Results for point defects in crystals that contain selenium: distance to the site's neighbours and change in volume per atom

Below are calculated values for 7 point defects in crystals that contain selenium. The table gives the distance to the site's neighbours and change in volume per atom, computed with LDA in Quantum ESPRESSO.

| crystal | crystal structure | defect | mean distance to neighbours (Å) | change in volume (%) |
|---|---|---|---|---|
| HfSe2 | CdI2 type | 25% P | 2.559 | -5.9 |
| InHgPSe | R3m | 25% Ga | 2.409 | -2.8 |
| Ga4Te3Se | P3m1 | 25% Cd | 2.711 | -0.2 |
| Se | P3_221 | 5.56% Te | 2.631 | 2.3 |
| Hg4TeSe2S | Amm2 | 25% Cu | 2.413 | -9.2 |
| In2SeS | P-6m2 | 25% Hg | 2.617 | -1.9 |
| HfSeS | Cm | 16.7% Sb | 2.853 | -0.2 |

In general, a larger change in volume per atom goes with a larger distance to the site's neighbours. Se with 5.56% Te and HfSeS with 16.7% Sb break the tendency. With 2.3 %, Se with 5.56% Te has a larger change in volume per atom than HfSeS with 16.7% Sb, which has -0.2 %. Yet the distance to the site's neighbours of Se with 5.56% Te, 2.631 Å, is smaller than that of HfSeS with 16.7% Sb, 2.853 Å.